MACE calculations at the MACE-MPA-0+D3(BJ) level supplied the maximum zone-centre phonon frequency without LO shift, minimum optical phonon frequency and bulk modulus of the 9 crystals that contain zinc collected here.

```
crystal	structure	max. phonon at Γ, no LO shift (cm⁻¹)	min. optical phonon at Γ (cm⁻¹)	bulk modulus (GPa)
Zn4SiGeO8	I-4	855.7	88	124.73
TiZnO3	C2/m	720.1	41	123.36
La2ZnO4	I4/mmm	645.3	36	145.05
Mg3Zn2O5	R-3m	582.6	98	169.04
Mg2Zn3CdO6	Cm	567.4	62	121.84
ZnSnO3	R3m	549.3	118	162.69
MgZnO2	P3m1	524.7	127	135.16
MgZnCdSe3	P3m1	309.2	30	51.18
Zn4Cd4Te7S	Cm	264.3	24	44.94
```

Crystals with a higher bulk modulus tend to have a higher minimum optical phonon frequency as well. La2ZnO4 and Zn4SiGeO8 do not fit the pattern. The bulk modulus of La2ZnO4, 145.05 GPa, is higher than that of Zn4SiGeO8, 124.73 GPa, but its minimum optical phonon frequency is lower: 36 cm⁻¹ versus 88 cm⁻¹. A mean bulk modulus of 72.65 GPa for the 3 crystals that contain cadmium stands against 143.34 GPa for all the others.